Here are 10 point defects in crystals that contain selenium with their distance to the site's neighbours, change in volume per atom and substitution energy, calculated with PBEsol using the unnamed plane-wave code.

| crystal | crystal structure | defect | mean distance to neighbours (Å) | change in volume (%) | substitution energy (eV) |
|---|---|---|---|---|---|
| MgZn4Se4S | R3m | B-doped, cell of 30 atoms | 2.022 | -1.769 | 3.5 |
| Bi3SbSe3 | P2_1/m | Mg-doped, cell of 28 atoms | 2.824 | -1.031 | -0.8 |
| SiSnSe2S2 | C2 | Al-doped, +3% biaxial strain in the (001) plane, cell of 30 atoms | 2.325 | -0.301 | 0.4 |
| Hg2SeS | P3m1 | Br-doped, cell of 32 atoms | 2.943 | 2.538 | -0.2 |
| PdSe2 | Pa-3 | In-doped, cell of 24 atoms | 2.775 | 3.541 | 0.4 |
| Mg2CdSe3 | Cc | As-doped, cell of 36 atoms | 2.601 | 0.233 | 2.8 |
| Cu2ZnSnSe4 | I-4 | Y-doped, cell of 32 atoms | 2.700 | 0.683 | -2.4 |
| ZnHgSeS | Pmm2 | P-doped, cell of 32 atoms | 2.370 | -1.019 | 1.4 |
| InCuSe2 | I-42d | W-doped, cell of 40 atoms | 2.414 | -0.822 | 3.2 |
| CdSe | rock salt | Cu-doped, cell of 32 atoms | 2.661 | -0.679 | 1.2 |

Of all the crystals here, B-doped MgZn4Se4S has the highest substitution energy (3.5 eV) and Y-doped Cu2ZnSnSe4 the lowest (-2.4 eV). There is a tendency for a larger distance to the site's neighbours to come with a lower substitution energy. Against this, As-doped Mg2CdSe3 has a larger distance to the site's neighbours than Al-doped SiSnSe2S2 (2.601 Å against 2.325 Å), while its substitution energy is higher: 2.8 eV against 0.4 eV. Another case is Br-doped Hg2SeS, which has a larger distance to the site's neighbours than Y-doped Cu2ZnSnSe4 (2.943 Å vs. 2.700 Å) and still ends up with a higher substitution energy: -0.2 eV, compared with -2.4 eV for Y-doped Cu2ZnSnSe4. For the defects, I assumed neutral charge, with energies given for exchange of atoms with the pure elements.